Crystals with the half-Heusler structure: Fermi velocity, net spin moment per atom and degree of spin polarisation near the Fermi level

For 10 crystals with the half-Heusler structure, the Fermi velocity, net spin moment per atom and degree of spin polarisation near the Fermi level were calculated with r2SCAN using VASP. The results are collected in the following table. Prior to these calculations, all structures had been relaxed using PBEsol. The mean atomic mass is derived from the formula alone and does not come from the calculations.

| crystal | mean atomic mass (u) | mean Fermi velocity (×10⁵ m/s) | net moment per atom (μB) | degree of spin polarisation (%) |
|---|---|---|---|---|
| VNiSi | 46 | 1.6 | 0.3 | 95 |
| AlCoCu | 50 | 2.5 | 0.4 | 66 |
| CoMoSi | 61 | 2.0 | 0.3 | 85 |
| LiTbSi | 65 | 0.4 | 2.0 | 95 |
| LiTbIn | 94 | 1.2 | 2.1 | 78 |
| LiTbSn | 95 | 0.5 | 2.0 | 95 |
| TmNiSb | 116 | 0.5 | 0.6 | 93 |
| LiTbPb | 124 | 0.5 | 2.0 | 95 |
| LiTbBi | 125 | 0.8 | 1.9 | 85 |
| HoAuSn | 160 | 1.0 | 1.2 | 87 |

- AlCoCu shows the highest Fermi velocity, 2.5 ×10⁵ m/s, whereas LiTbSi shows the lowest, 0.4 ×10⁵ m/s.
- The degree of spin polarisation near the Fermi level and the Fermi velocity tend to move in opposite directions: where the degree of spin polarisation near the Fermi level is higher, the Fermi velocity is mostly lower.
- VNiSi and LiTbBi run against this tendency. VNiSi has the higher degree of spin polarisation near the Fermi level of the two (95 % against 85 %), yet its Fermi velocity is higher (1.6 ×10⁵ m/s against 0.8 ×10⁵ m/s).
- For the 5 entries that contain terbium, the Fermi velocity averages 0.7 ×10⁵ m/s. The remaining entries average 1.5 ×10⁵ m/s.